## Crystals that contain boron: densities of states near the Fermi level

This table covers 14 crystals that contain boron. It gives their densities of states near the Fermi level, calculated with PBEsol. The program was GPAW 26.7.0. The geometries come from an earlier relaxation with PBE. The mean atomic mass is not a calculated result. It follows from the formula.

| crystal | mean atomic mass (u) | DOS within 0.2 eV of the Fermi level (states/eV per atom) |
|---|---|---|
| InBP2 (P3m1) | 46.9 | 0.122 |
| Ga2BC2 (I4/mmm) | 34.9 | 0.151 |
| ZnRuB4 (Pmm2) | 34.9 | 0.383 |
| LaPt2B2C (I4/mmm) | 93.8 | 0.377 |
| InBSbAs (Pmm2) | 80.6 | 0.486 |
| Mn2AlB2 (Cmmm) | 31.7 | 0.553 |
| Ni2B (I4/mcm) | 42.7 | 0.625 |
| Ti6Si2B (P-62m) | 39.4 | 0.660 |
| YNi2B2C (I4/mmm) | 40.0 | 0.479 |
| LuFe2B2 (I4/mmm) | 61.7 | 0.578 |
| TiBeB (P-6m2) | 22.6 | 0.401 |
| V2B3 (Cmcm) | 26.9 | 0.404 |
| MgHgB4C4 (P2/m) | 31.6 | 0.293 |
| InB3Sb4 (Pm) | 79.3 | 0.157 |

Sorting by density of states near the Fermi level gives no clear order in the mean atomic mass. Crystals that contain indium: 3 entries, mean density of states near the Fermi level 0.255 states/eV per atom. All others: mean density of states near the Fermi level 0.446 states/eV per atom.